Exercise on films that contain phosphorus: electron affinity, ionisation energy and band gap

For this exercise we calculated the electron affinity, ionisation energy and band gap of 8 films that contain phosphorus with WC, using Quantum ESPRESSO 7.5, and collected the results in the table. Before the calculations, all structures were relaxed with a different method, PBE.

| crystal | crystal structure | film | electron affinity (eV) | ionisation energy (eV) | band gap (eV) |
|---|---|---|---|---|---|
| Al5As4P(11-20) | R3m | 6.0 Å | 5.087 | 5.41 | 0.3 |
| Hf2P2S(10-11) | P-3m1 | 6.2 Å | 3.289 | 3.80 | 0.5 |
| In2AsP(100) | Pmn2_1 | 6.4 Å | 4.498 | 5.07 | 0.6 |
| B2PN(11-20) | P3m1 | 8.7 Å | 3.939 | 4.74 | 0.8 |
| InP(110) | zinc blende | 12.6 Å | 4.255 | 5.17 | 0.9 |
| Al3AsP2(010) | Imm2 | 11.8 Å | 4.472 | 5.49 | 1.0 |
| Al2GaP3(11-20) | P3m1 | 7.8 Å | 4.340 | 5.63 | 1.3 |
| AlPO4(001) | P2_1 | 13.5 Å | 3.334 | 7.84 | 4.5 |

Crystals with a larger band gap mostly have a higher ionisation energy as well, although this is a tendency rather than a strict rule. B2PN(11-20) and Al5As4P(11-20) go against this. The band gap is larger for B2PN(11-20) (0.8 eV) than for Al5As4P(11-20) (0.3 eV), whereas the ionisation energy of B2PN(11-20), 4.74 eV, is lower than that of Al5As4P(11-20), 5.41 eV. No crystal in the table exceeds AlPO4(001) in band gap (4.5 eV), and none falls below Al5As4P(11-20) (0.3 eV).